## Shear modulus and lattice parameter c across crystals of space group Fmm2 that contain arsenic

This entry collects shear modulus and lattice parameter c of 9 crystals of space group Fmm2 that contain arsenic. We calculated everything with PBE, using the unnamed plane-wave code.

| crystal | shear modulus (GPa) | c (Å) |
|---|---|---|
| Mg6BiSbAs2 | 19 | 13.243 |
| GaIn3Sb2As2 | 24 | 12.615 |
| Ga3InSb2As2 | 29 | 12.184 |
| Al2Ga2Sb3As | 31 | 12.176 |
| GaIn3As2P2 | 31 | 11.910 |
| Al2Ga2SbAs3 | 37 | 11.693 |
| Ga3InAs2P2 | 40 | 11.460 |
| Al2Ga2As3P | 42 | 11.345 |
| Al2Ga2AsP3 | 47 | 11.116 |

Roughly speaking, shear modulus runs against lattice parameter c: a larger lattice parameter c mostly goes with a lower shear modulus. Mg6BiSbAs2 comes out with the largest lattice parameter c, 13.243 Å. The smallest lattice parameter c belongs to Al2Ga2AsP3, at 11.116 Å. If we group the 5 crystals that contain antimony on their own, their lattice parameter c averages 12.382 Å. The others average 11.458 Å.